## Table of density, c-axis product of resistivity and mean free path and mean nearest-neighbour distance for crystals of space group P3m1 that contain ruthenium

For 10 crystals of space group P3m1 that contain ruthenium I give here the density, c-axis product of resistivity and mean free path and mean nearest-neighbour distance. The values come from my own calculations with r2SCAN, run in the unnamed code.

```
crystal,density (g/cm³),c-axis product of resistivity and mean free path (×10⁻¹⁶ Ω m²),mean nearest-neighbour distance (Å)
CuPtIrRu,16.53,9.78,2.628
AgRh2Ru,11.85,10.53,2.646
AgPt2Ru,16.23,12.63,2.705
Al3NiIrRu,9.34,15.12,2.524
Al3CoNiRu,6.85,16.24,2.473
RuMoSiC,8.15,16.89,2.235
AlRu,7.47,23.34,2.572
Ti2AlRu,5.90,24.60,2.635
Ru2SiGe3,7.32,25.66,2.428
TiRuCN,7.19,87.97,2.021
```

The largest c-axis product of resistivity and mean free path in the table belongs to TiRuCN (87.97 ×10⁻¹⁶ Ω m²), the smallest to CuPtIrRu (9.78 ×10⁻¹⁶ Ω m²). On the whole, the c-axis product of resistivity and mean free path is smaller where the density is higher. Compare AlRu and Al3CoNiRu. Although the density of AlRu (7.47 g/cm³) is higher than that of Al3CoNiRu (6.85 g/cm³), the c-axis product of resistivity and mean free path of AlRu (23.34 ×10⁻¹⁶ Ω m²) is larger than that of Al3CoNiRu (16.24 ×10⁻¹⁶ Ω m²). Another case that does not fit is TiRuCN compared with Ti2AlRu. With 7.19 g/cm³ against 5.90 g/cm³, TiRuCN has the higher density, and still its c-axis product of resistivity and mean free path of 87.97 ×10⁻¹⁶ Ω m² is larger than the 24.60 ×10⁻¹⁶ Ω m² I obtain for Ti2AlRu. Ru2SiGe3 and TiRuCN have nearly the same density, 7.32 g/cm³ and 7.19 g/cm³, but clearly different c-axis products of resistivity and mean free path: 25.66 ×10⁻¹⁶ Ω m² and 87.97 ×10⁻¹⁶ Ω m².

Some of these crystals exist only on paper, and calculations like these do not show whether all of them can be made.